The table contains 14 crystals of space group Cmmm. For each crystal it shows the Young's modulus, bulk modulus and density, calculated with MEAM in LAMMPS.

```json
[
  {"crystal": "Cu5Pt", "Young's modulus (GPa)": 129.1, "bulk modulus (GPa)": 152.82, "density (g/cm³)": 11.4},
  {"crystal": "Fe7Co5Ni2", "Young's modulus (GPa)": 137.1, "bulk modulus (GPa)": 203.09, "density (g/cm³)": 8.2},
  {"crystal": "MnCo3", "Young's modulus (GPa)": 142.8, "bulk modulus (GPa)": 185.39, "density (g/cm³)": 8.5},
  {"crystal": "MnFe2Co3", "Young's modulus (GPa)": 185.3, "bulk modulus (GPa)": 201.45, "density (g/cm³)": 8.2},
  {"crystal": "Fe4Co3Ni", "Young's modulus (GPa)": 186.8, "bulk modulus (GPa)": 208.41, "density (g/cm³)": 8.2},
  {"crystal": "MnFe3", "Young's modulus (GPa)": 200.1, "bulk modulus (GPa)": 164.52, "density (g/cm³)": 7.8},
  {"crystal": "Ni3Pd", "Young's modulus (GPa)": 203.8, "bulk modulus (GPa)": 186.85, "density (g/cm³)": 9.7},
  {"crystal": "Cr5Co", "Young's modulus (GPa)": 206.0, "bulk modulus (GPa)": 188.37, "density (g/cm³)": 7.6},
  {"crystal": "Fe7Co", "Young's modulus (GPa)": 211.1, "bulk modulus (GPa)": 181.48, "density (g/cm³)": 8.0},
  {"crystal": "MnCo2Ni5", "Young's modulus (GPa)": 216.9, "bulk modulus (GPa)": 189.44, "density (g/cm³)": 8.7},
  {"crystal": "FeCoNi2", "Young's modulus (GPa)": 217.4, "bulk modulus (GPa)": 195.69, "density (g/cm³)": 8.6},
  {"crystal": "MnFe2Ni9", "Young's modulus (GPa)": 219.1, "bulk modulus (GPa)": 182.66, "density (g/cm³)": 8.5},
  {"crystal": "FeCoNi6", "Young's modulus (GPa)": 234.0, "bulk modulus (GPa)": 189.69, "density (g/cm³)": 8.7},
  {"crystal": "Cr5Ni", "Young's modulus (GPa)": 291.7, "bulk modulus (GPa)": 191.80, "density (g/cm³)": 7.5}
]
```

The density does not follow the bulk modulus in any clear way for these crystals. Compare Ni3Pd and Cr5Co. Their bulk moduli are close, 186.85 GPa against 188.37 GPa. Their densities are not: 9.7 g/cm³ against 7.6 g/cm³.